Results for films with (11-20) faces: mean nearest-neighbour distance and band gap

Here we summarize PBEsol calculations in VASP 6.6.1 of the mean nearest-neighbour distance and band gap for 15 films with (11-20) faces.

```json
[
  {"crystal": "Li3Y2(11-20)", "crystal structure": "–", "film": "8 Å, Y at the surface", "mean nearest-neighbour distance (Å)": 3.035, "band gap (eV)": 0.0},
  {"crystal": "Ga2InSb3(11-20)", "crystal structure": "P3m1", "film": "6.6 Å", "mean nearest-neighbour distance (Å)": 2.677, "band gap (eV)": 0.0},
  {"crystal": "AlAuTe2(11-20)", "crystal structure": "R3m", "film": "6.7 Å", "mean nearest-neighbour distance (Å)": 2.607, "band gap (eV)": 0.0},
  {"crystal": "NaYbS2(11-20)", "crystal structure": "R-3m", "film": "3.9 Å", "mean nearest-neighbour distance (Å)": 2.569, "band gap (eV)": 3.1},
  {"crystal": "CrFeTe2(11-20)", "crystal structure": "P-3m1", "film": "6.0 Å", "mean nearest-neighbour distance (Å)": 2.529, "band gap (eV)": 0.0},
  {"crystal": "NiCuSb2(11-20)", "crystal structure": "P-3m1", "film": "8.1 Å", "mean nearest-neighbour distance (Å)": 2.502, "band gap (eV)": 0.0},
  {"crystal": "Zn2AsI(11-20)", "crystal structure": "P3m1", "film": "6.2 Å", "mean nearest-neighbour distance (Å)": 2.435, "band gap (eV)": 1.8},
  {"crystal": "Mg3ZnS4(11-20)", "crystal structure": "R-3m", "film": "9.1 Å", "mean nearest-neighbour distance (Å)": 2.422, "band gap (eV)": 1.3},
  {"crystal": "GaAlP2(11-20)", "crystal structure": "–", "film": "8 Å, P at the surface", "mean nearest-neighbour distance (Å)": 2.332, "band gap (eV)": 1.2},
  {"crystal": "SrCeO3(11-20)", "crystal structure": "P3m1", "film": "3.8 Å", "mean nearest-neighbour distance (Å)": 2.146, "band gap (eV)": 2.0},
  {"crystal": "TaNbCN(11-20)", "crystal structure": "R3m", "film": "7.8 Å", "mean nearest-neighbour distance (Å)": 2.093, "band gap (eV)": 0.0},
  {"crystal": "AlInSbN(11-20)", "crystal structure": "P3m1", "film": "3.9 Å", "mean nearest-neighbour distance (Å)": 2.068, "band gap (eV)": 1.5},
  {"crystal": "TiMoN2(11-20)", "crystal structure": "P-6m2", "film": "7.1 Å", "mean nearest-neighbour distance (Å)": 2.055, "band gap (eV)": 0.0},
  {"crystal": "Si3PbC4(11-20)", "crystal structure": "P3m1", "film": "4.8 Å", "mean nearest-neighbour distance (Å)": 1.848, "band gap (eV)": 0.0},
  {"crystal": "Ga2CuSiN4(11-20)", "crystal structure": "P-6m2", "film": "4.8 Å", "mean nearest-neighbour distance (Å)": 1.837, "band gap (eV)": 0.0}
]
```

The band gap and the mean nearest-neighbour distance do not show any clear connection across these crystals.